Listed below are the static permittivity, lattice parameter a and Debye temperature of 10 crystals of space group P31m that contain nitrogen. The numbers come from calculations with PBEsol as the method and VASP 6.6.1 as the code.

```
crystal,static relative permittivity,a (Å),elastic Debye temperature (K)
Al6P5N,11.39,6.4531,559.5
BaSr5H3N3,16.44,6.4419,288.7
Y3Al2InN6,12.90,6.1370,409.7
Mg3SiGe2P3N3,11.00,6.1176,471.1
Sc2AlIn3N6,12.31,5.9997,442.6
Sc3Al2InN6,12.72,5.8971,525.5
Al2Ga3InN6,10.36,5.5685,624.3
AlIn2Si3C3N3,10.90,5.5411,696.1
AlGa2B3N6,10.42,4.9577,895.7
Al2GaB3N6,10.37,4.9447,973.9
```

Of all crystals in the table, BaSr5H3N3 has the highest static permittivity, at 16.44, and Al2Ga3InN6 the lowest, at 10.36. Crystals with a higher Debye temperature tend to have a lower static permittivity. AlGa2B3N6 and Al2Ga3InN6 go against this tendency: AlGa2B3N6 has the higher Debye temperature (895.7 K against 624.3 K), yet its static permittivity is higher, 10.42 against 10.36. Splitting the table into the 3 crystals that contain gallium and the rest gives mean static permittivity values of 10.38 and 12.52.